For 12 crystals that contain fluorine, we calculate the minimum direct gaps with LDA, running the calculations in GPAW, and collect the results in the table below. The atomic positions and cell shapes are relaxed beforehand with PBE. Unlike the other columns, the mean atomic mass needs no calculation beyond the formula itself.

```
crystal,structure,minimum direct gap (eV),mean atomic mass (u)
SnF2,fluorite,3.36,52
SnPb3F10,Pmmm,2.61,66
NaSnBr2F,P4/mmm,0.57,64
LiAgF2,Pmn2_1,1.44,38
Al4As3F3,Cm,1.65,39
Li6BrF5,P2/m,2.81,18
SnF2,P4_12_12,3.69,52
PbClF,P4/nmm,3.17,87
Ta3O7F,Cmmm,2.77,61
TiPb3F10,Pmmm,1.99,61
ZrPb3F10,Pmmm,3.29,64
ScCuF4,R-3m,0.64,31
```

This set of crystals reveals no clear connection between the mean atomic mass and the minimum direct gap.